Point defects in crystals that contain silicon: calculated distance to the site's neighbours and change in volume per atom

Using MACE, we computed the distance to the site's neighbours and change in volume per atom of 14 point defects in crystals that contain silicon at the MACE-MPA-0 level. The results are listed in the table.

| crystal | crystal structure | defect | mean distance to neighbours (Å) | change in volume (%) |
|---|---|---|---|---|
| LiSiBO4 | I-4 | Sn-doped, cell of 35 atoms | 1.979 | 8.15 |
| Ti3PdSi4 | Pm | 6.25% Bi | 2.803 | 3.73 |
| CuSi2P3 | P3m1 | Se-doped, cell of 24 atoms | 2.538 | 2.41 |
| W3Si4Ge2 | C2/m | 25% Ga | 2.682 | 1.97 |
| CoMoSi | half-Heusler | Al-doped, cell of 24 atoms | 2.518 | 1.55 |
| TiTaSi2Ge2 | C2 | Hf-doped, cell of 36 atoms | 2.929 | 0.76 |
| SiGe4 | R3m | Al-doped, cell of 30 atoms | 2.485 | 0.42 |
| Si4Ge3Sn | P3m1 | Pb-doped, cell of 32 atoms | 2.638 | 0.41 |
| ZrSiC2 | P6_3mc | 12.5% Sc, +1% biaxial strain in the (0001) plane | 2.156 | 0.11 |
| LaNiSi | I4_1md | Co-doped, −1.5% biaxial strain in the (001) plane, cell of 30 atoms | 2.354 | -0.18 |
| SiGe2 | F222 | P-doped, −1% biaxial strain in the (110) plane, cell of 30 atoms | 2.400 | -0.41 |
| SiGe4Sn3 | P-43m | 25% P | 2.556 | -2.90 |
| Si | P6_3/mmc | 6.25% N, −1.5% biaxial strain in the (0001) plane | 2.063 | -3.42 |
| Na2Al2SiGe | P4mm | Zr-doped, cell of 24 atoms | 3.231 | -3.67 |

Within this set, the change in volume per atom and the distance to the site's neighbours show no clear relation to each other. Of all entries, the change in volume per atom is largest for Sn-doped LiSiBO4, at 8.15 %, and smallest for Zr-doped Na2Al2SiGe, at -3.67 %.